The numbers below are calculated, not measured: band gap and effective electron mass for 7 crystals that contain iodine, obtained with r2SCAN in VASP. Before these calculations, the structures had been relaxed with a different method, rev-vdW-DF2.

```
crystal    structure  band gap (eV)  electron mass (mₑ)
Sr3SnI8         P3m1          2.222               0.451
Ge3SnI8         P3m1          1.856               0.332
Cd2PI           P3m1          0.427               0.116
MgPbI4          R-3m          1.795               0.744
Ba3SnI8         P3m1          1.857               0.516
HgAsI2N         Amm2          1.360               0.832
SnPbI2Br2         Pm          2.075               0.448
```

The effective electron mass ranges from 0.116 mₑ for Cd2PI up to 0.832 mₑ for HgAsI2N. Band gap and effective electron mass don't seem to be connected in any obvious way here.